The table that follows reports the density and minimum direct gap of 10 crystals that contain rubidium, each calculated with r2SCAN+D3(BJ) in VASP 6.6.1.

```json
[
  {"crystal": "RbCdCl3 (cubic perovskite)", "density (g/cm³)": 3.613, "minimum direct gap (eV)": 3.3},
  {"crystal": "RbN3 (P4/mmm)", "density (g/cm³)": 2.780, "minimum direct gap (eV)": 4.2},
  {"crystal": "RbNaF2 (R-3m)", "density (g/cm³)": 3.705, "minimum direct gap (eV)": 6.7},
  {"crystal": "Rb2CdCl2F2 (P4/mmm)", "density (g/cm³)": 3.530, "minimum direct gap (eV)": 4.7},
  {"crystal": "RbAg2PS4 (I-42m)", "density (g/cm³)": 4.215, "minimum direct gap (eV)": 2.1},
  {"crystal": "RbSnCl3 (cubic perovskite)", "density (g/cm³)": 3.116, "minimum direct gap (eV)": 0.8},
  {"crystal": "Rb2CaH2Cl2 (P4/mmm)", "density (g/cm³)": 2.388, "minimum direct gap (eV)": 4.2},
  {"crystal": "RbPbCl3 (cubic perovskite)", "density (g/cm³)": 3.767, "minimum direct gap (eV)": 2.3},
  {"crystal": "RbCa2AsSe (I-4m2)", "density (g/cm³)": 2.650, "minimum direct gap (eV)": 1.1},
  {"crystal": "RbLaO2 (R-3m)", "density (g/cm³)": 5.460, "minimum direct gap (eV)": 3.9}
]
```

Sorting the crystals by minimum direct gap brings no visible order to their density. Among these crystals, RbLaO2 has the highest density at 5.460 g/cm³, while Rb2CaH2Cl2 has the lowest at 2.388 g/cm³.